Table of maximum zone-centre phonon frequency without LO shift and minimum optical phonon frequency for crystals that contain selenium

Here are calculated maximum zone-centre phonon frequency without LO shift and minimum optical phonon frequency for 10 crystals that contain selenium. The calculations were done with PBE+D3 in SIESTA. The mean atomic mass is not a calculated result. It follows from the formula.

| crystal | structure | max. phonon at Γ, no LO shift (cm⁻¹) | mean atomic mass (u) | min. optical phonon at Γ (cm⁻¹) |
|---|---|---|---|---|
| Bi2Se3 | R-3m | 178.86 | 130.97 | 42.82 |
| Al2SeS | P-6m2 | 485.10 | 41.25 | 24.00 |
| InSe | C2/m | 212.51 | 96.90 | 50.17 |
| LiSbSe2 | P4/nmm | 251.29 | 71.66 | 20.30 |
| Zn4TeSe3 | P-43m | 217.16 | 78.25 | 38.54 |
| Mg4TeSe3 | P-43m | 328.74 | 57.72 | 64.08 |
| In4Se3S | P3m1 | 261.17 | 91.03 | 20.84 |
| K2Ag2TeSe | P4mm | 136.34 | 83.42 | 20.94 |
| Li2Ag2TeSe | P4mm | 309.60 | 72.70 | 53.21 |
| Bi2Sb2Te3Se3 | C2/m | 175.36 | 128.12 | 39.73 |

- Of all entries, Al2SeS has the highest maximum zone-centre phonon frequency without LO shift, at 485.10 cm⁻¹, and K2Ag2TeSe has the lowest, at 136.34 cm⁻¹.
- Where the maximum zone-centre phonon frequency without LO shift is higher, the mean atomic mass is usually lower.
- One exception is Bi2Se3: its maximum zone-centre phonon frequency without LO shift is higher than that of K2Ag2TeSe (178.86 cm⁻¹ against 136.34 cm⁻¹), yet its mean atomic mass is higher (130.97 u against 83.42 u).